### Results for films with (11-20) faces: mean nearest-neighbour distance and surface energy

We calculate the mean nearest-neighbour distance and surface energy of 10 films with (11-20) faces with PBEsol in VASP, and the table below gives the results.

| crystal | crystal structure | film | mean nearest-neighbour distance (Å) | surface energy (J/m²) |
|---|---|---|---|---|
| YB2(11-20) | P6/mmm | 11.5 Å | 2.0600 | 2.3 |
| Ga2AsP(11-20) | P3m1 | 3.9 Å | 2.3152 | 0.6 |
| SrZn2Sb2(11-20) | P-3m1 | 9.0 Å | 2.7690 | 0.5 |
| InNi3Bi(11-20) | P-6m2 | 6.4 Å | 2.5152 | 1.0 |
| Zr2Al(11-20) | P6_3/mmc | 7.3 Å | 2.8341 | 1.9 |
| GaAgTeSe(11-20) | P3m1 | 7.7 Å | 2.4911 | -0.2 |
| InSb(11-20) | wurtzite | 6.9 Å | 2.8138 | 0.4 |
| PdBi(11-20) | NiAs type | 4.3 Å | 2.6741 | 0.7 |
| Al3GaInP5(11-20) | R3m | 7.8 Å | 2.3533 | 0.8 |
| GaIn2Te2Se(11-20) | P3m1 | 4.2 Å | 2.7300 | 0.3 |

The surface energy ranges from -0.2 J/m² for GaAgTeSe(11-20) to 2.3 J/m² for YB2(11-20). The surface energy does not follow the mean nearest-neighbour distance in any clear way in this set. We split the table into the 4 crystals that contain gallium and the others. The mean surface energy is 0.4 J/m² for the first group and 1.1 J/m² for the second. We find nearly the same mean nearest-neighbour distance for InNi3Bi(11-20) and GaAgTeSe(11-20), 2.5152 Å and 2.4911 Å, while their values of surface energy, 1.0 J/m² and -0.2 J/m², differ clearly.